# Reading a table of elastic constant C12, elastic constant C44, density and maximum zone-centre phonon frequency without LO shift for crystals that contain platinum

Each row of the table is one of 9 crystals that contain platinum, and the columns give the elastic constant C12, elastic constant C44, density and maximum zone-centre phonon frequency without LO shift. These values were obtained by calculation with PET-OMat-S in UPET 0.3.1. Keep in mind that such calculations cannot show whether every one of these crystals can be made, and some are known only on paper.

| crystal | C12 (GPa) | C44 (GPa) | density (g/cm³) | max. phonon at Γ, no LO shift (cm⁻¹) |
|---|---|---|---|---|
| KEuPt2As2 (P-3m1) | 83.4 | 15 | 8.109 | 211 |
| Pd3Pt2Ge2Sn3 (P3m1) | 83.7 | 17 | 9.667 | 194 |
| Pt5B (I4/mmm) | 246.9 | 25 | 18.643 | 773 |
| Cu4Pt (R-3m) | 114.5 | 50 | 11.639 | 246 |
| Al3CuPt (P3m1) | 84.6 | 58 | 7.163 | 353 |
| Co3PtSi3Ge (R3) | 147.4 | 65 | 8.996 | 379 |
| PtIrMo6 (Pm-3) | 191.1 | 66 | 12.854 | 253 |
| CaZrPt4 (F-43m) | 128.9 | 79 | 13.830 | 240 |
| Co2NiPt4Ir (P4/mmm) | 261.3 | 108 | 16.972 | 186 |

There is a tendency here, though not a strict law. A higher elastic constant C44 generally goes with a higher elastic constant C12. CaZrPt4 and Pt5B run against this tendency. CaZrPt4 has the higher elastic constant C44 of the two (79 GPa and 25 GPa), while its elastic constant C12 is lower (128.9 GPa and 246.9 GPa). For elastic constant C44, the table runs from 15 GPa for KEuPt2As2 up to 108 GPa for Co2NiPt4Ir.